Calculated substitution energy, change in volume per atom and density of states near the Fermi level for point defects in crystals that contain aluminium

Unnamed-code calculations with r2SCAN gave the substitution energy, change in volume per atom and density of states near the Fermi level of the 13 point defects in crystals that contain aluminium set out in the table.

```
crystal	crystal structure	defect	substitution energy (eV)	change in volume (%)	DOS within 0.4 eV of the Fermi level (states/eV per atom)
Zn3Al2Pt3	Pm	Pb-doped, cell of 32 atoms	2.9	4.50	0.277
AlPt3	P4/mbm	Sn-doped, cell of 32 atoms	1.7	1.37	0.491
Al	fcc	Sb-doped, cell of 36 atoms	1.3	2.10	0.363
V2AlC	P6_3/mmc	B-doped, cell of 32 atoms	0.8	0.58	0.522
AlAs	NiAs type	Ga-doped, cell of 48 atoms	0.8	0.27	0.195
AlCu3Pt4	I4/mmm	Au-doped, cell of 32 atoms	0.5	0.52	0.381
Ti3AlC	Pm-3m	Zn-doped, cell of 40 atoms	0.4	-0.17	0.612
CaAl2	cubic Laves	Pb-doped, cell of 48 atoms	0.2	1.17	0.446
ScAl	CsCl type	In-doped, cell of 32 atoms	0.1	1.11	0.468
Ti2AlN	P6_3/mmc	Ga-doped, cell of 32 atoms	-0.1	-0.16	0.425
AlCo2Si2	P-3m1	Ni-doped, cell of 45 atoms	-0.3	0.16	0.292
Y2Al3SiSn	Cm	Sb-doped, cell of 28 atoms	-0.3	0.00	0.265
SrAl2GaSi	P-3m1	Au-doped, cell of 40 atoms	-0.7	-0.01	0.307
```

The highest substitution energy in the table belongs to Pb-doped Zn3Al2Pt3 (2.9 eV), and the lowest to Au-doped SrAl2GaSi (-0.7 eV). There is a general tendency in the table for a higher substitution energy to go with a larger change in volume per atom, although it does not hold for every pair. It does not hold for Zn-doped Ti3AlC against Ni-doped AlCo2Si2: substitution energy 0.4 eV against -0.3 eV, but change in volume per atom -0.17 % against 0.16 %, so the change in volume per atom of Zn-doped Ti3AlC is smaller. Splitting the table, the 3 crystals that contain platinum average 1.7 eV in substitution energy, and the rest average 0.2 eV. For the defect energies, atoms are exchanged with the pure elements, and the defects carry no charge.